## Computed density and net spin moment per atom of crystals of four elements

The table below lists 9 crystals of four elements together with their density and net spin moment per atom, all of which were calculated with PBEsol in Quantum ESPRESSO.

```
crystal      structure  density (g/cm³)  net moment per atom (μB)
LiVMnF6         P4_2nm            3.655                       0.8
V2MnCoO7            C2            4.226                       0.7
Mg2Cd3Co3O8         Pm            5.516                       0.6
Sr3Fe2CoO6      P4/mmm            5.768                       0.7
Nb2VRuO8          Immm            5.906                       0.0
Ba2MnCdO4       P4/mmm            6.179                       0.0
La2TiCoO6       P4/mmm            7.018                       0.0
Ba2MnWO6         Fm-3m            7.445                       0.5
LaZnCo2Ni2        Ama2            8.540                       0.4
```

A general trend links the two properties, in that a higher density usually comes with a smaller net spin moment per atom. Compare Ba2MnWO6 with Nb2VRuO8: Ba2MnWO6 has the higher density, 7.445 g/cm³ against 5.906 g/cm³, while its net spin moment per atom of 0.5 μB is larger than the 0.0 μB of Nb2VRuO8.